The calculations used r2SCAN as implemented in GPAW. They were carried out for 8 crystals that contain oxygen. The table gives the resulting band gaps. The mean atomic mass was taken from the formula. The calculations do not affect it.

```
crystal,mean atomic mass (u),band gap (eV)
TiTaSn2O6 (P4/mmm),56,0.000
CrReO6 (P4/mmm),42,0.000
TaPb2SbO6 (P4/mmm),81,0.000
MgGeO2 (Pnma),32,1.397
K3TaNb2O9 (P4/mmm),42,1.985
HfTiO4 (I4_1md),48,2.772
LaYAu2O4 (P-3m1),86,3.117
WGeO4 (P2_13),53,3.913
```

Split the table into the 3 crystals that contain tantalum and the others. The mean band gap is 0.662 eV in the first group. It is 2.240 eV in the second. In this table, the band gap does not follow the mean atomic mass in any clear way.